**Crystals that contain oxygen: effective hole mass and volume per atom**

For 11 crystals that contain oxygen, we worked out the effective hole mass and volume per atom. The method was rev-vdW-DF2, and the program was Quantum ESPRESSO. The table shows the values.

<table>
<tr><th>crystal</th><th>structure</th><th>hole mass (mₑ)</th><th>volume per atom (Å³)</th></tr>
<tr><td>CdH2O2</td><td>P-3m1</td><td>1.2</td><td>10.1</td></tr>
<tr><td>Ga2Ge2O5</td><td>P-3m1</td><td>1.1</td><td>11.9</td></tr>
<tr><td>MoO3</td><td>P2_1/m</td><td>1.7</td><td>12.8</td></tr>
<tr><td>Sc2Ge2O5</td><td>P-3m1</td><td>1.8</td><td>13.0</td></tr>
<tr><td>TiZnPbO4</td><td>I4mm</td><td>1.0</td><td>13.4</td></tr>
<tr><td>MgGe3O4</td><td>Amm2</td><td>1.5</td><td>14.7</td></tr>
<tr><td>CdSnO2</td><td>P4/nmm</td><td>0.8</td><td>16.2</td></tr>
<tr><td>GeSnO2</td><td>Cmc2_1</td><td>1.0</td><td>16.5</td></tr>
<tr><td>CdSn3O4</td><td>C2/m</td><td>1.1</td><td>16.6</td></tr>
<tr><td>HfSnO3</td><td>R-3</td><td>0.6</td><td>17.5</td></tr>
<tr><td>SnO</td><td>Cmc2_1</td><td>0.9</td><td>18.1</td></tr>
</table>

The largest volume per atom belongs to SnO, with 18.1 Å³. The smallest volume per atom belongs to CdH2O2, with 10.1 Å³. The volume per atom and the effective hole mass tend to move in opposite directions. A crystal with a larger volume per atom usually has a smaller effective hole mass. Compare Sc2Ge2O5 with CdH2O2. The volume per atom is larger for Sc2Ge2O5 (13.0 Å³) than for CdH2O2 (10.1 Å³). But the effective hole mass of Sc2Ge2O5 (1.8 mₑ) is larger than that of CdH2O2 (1.2 mₑ). The 5 crystals that contain tin have a mean volume per atom of 17.0 Å³. For the rest, the mean is 12.7 Å³.